This section reports elastic constant C12 and maximum zone-centre phonon frequency without LO shift of 12 crystals that contain silicon, computed with MACE-MPA-0 in MACE.

| crystal | C12 (GPa) | max. phonon at Γ, no LO shift (cm⁻¹) |
|---|---|---|
| CoRuSi4 (I4_1/amd) | 1889.2 | 382.90 |
| Ir3Si (Cu3Au type) | 275.3 | 159.98 |
| NiIr3Si4 (R3) | 198.1 | 348.18 |
| CoSi (P2_13) | 170.4 | 413.31 |
| Ni3Si2Ge (Pmm2) | 152.6 | 340.72 |
| V2SiS2N2 (P-6m2) | 133.3 | 639.44 |
| Mg2HfSiO6 (R3) | 116.8 | 695.90 |
| Mn2GaCo4Si (R-3m) | 115.7 | 324.22 |
| SiGeO4 (F-43m) | 113.1 | 1114.97 |
| La2CdSiO6 (R-3) | 106.9 | 663.59 |
| Mg3Si2GeN6 (P31m) | 80.4 | 973.73 |
| Zr3Si3N8 (R3) | 79.9 | 696.34 |

In this table the maximum zone-centre phonon frequency without LO shift is highest for SiGeO4 and lowest for Ir3Si, with values of 1114.97 cm⁻¹ and 159.98 cm⁻¹. There is a tendency for the elastic constant C12 to be lower in crystals whose maximum zone-centre phonon frequency without LO shift is higher, with some exceptions.

CoSi and Mn2GaCo4Si do not follow this tendency. CoSi has the higher maximum zone-centre phonon frequency without LO shift (413.31 cm⁻¹ against 324.22 cm⁻¹), but its elastic constant C12 (170.4 GPa) is higher than that of Mn2GaCo4Si (115.7 GPa). Another case: with maximum zone-centre phonon frequency without LO shift values of 382.90 cm⁻¹ for CoRuSi4 and 340.72 cm⁻¹ for Ni3Si2Ge, CoRuSi4 has the higher maximum zone-centre phonon frequency without LO shift, while its elastic constant C12 of 1889.2 GPa is higher than the value of 152.6 GPa found for Ni3Si2Ge. The 3 crystals that contain oxygen have a mean maximum zone-centre phonon frequency without LO shift of 824.82 cm⁻¹. For the others the mean is 475.42 cm⁻¹.